Computed net spin moment per atom and density of states near the Fermi level for a set of crystals that contain nickel

We calculated the net spin moment per atom and density of states near the Fermi level of 7 crystals that contain nickel with PBEsol, using FLEUR, and the results are collected in the following table. Structural relaxation had been carried out beforehand using r2SCAN. The mean atomic mass listed in the table follows from the composition and requires no calculation.

\begin{tabular}{lrrrr}
\hline
crystal & structure & net moment per atom (μB) & mean atomic mass (u) & DOS within 0.2 eV of the Fermi level (states/eV per atom) \\
\hline
AlCoNi & half-Heusler & 0.55 & 48.20 & 1.68 \\
Fe4Co5Ni & P4/mmm & 2.01 & 57.67 & 0.89 \\
FeNi3 & Cu3Au type & 1.19 & 57.98 & 0.74 \\
Mn2Ni5Pt & P4/mmm & 1.19 & 74.80 & 1.05 \\
MnFeNi3Pd3 & Pmmm & 1.22 & 75.77 & 0.69 \\
NiPd3 & C2/c & 0.44 & 94.49 & 1.68 \\
Cr3NiBi4 & P-3m1 & 1.31 & 131.33 & 0.51 \\
\hline
\end{tabular}

Of all entries, Fe4Co5Ni shows the largest net spin moment per atom, 2.01 μB, and NiPd3 the smallest, 0.44 μB. As a rule, though not without exceptions, crystals whose net spin moment per atom is larger have a lower density of states near the Fermi level. An exception is Fe4Co5Ni: its net spin moment per atom (2.01 μB) is larger than that of MnFeNi3Pd3 (1.22 μB), yet its density of states near the Fermi level (0.89 states/eV per atom) is higher than that of MnFeNi3Pd3 (0.69 states/eV per atom). Averaged over the 3 crystals that contain iron, the net spin moment per atom is 1.47 μB, and over the others 0.87 μB.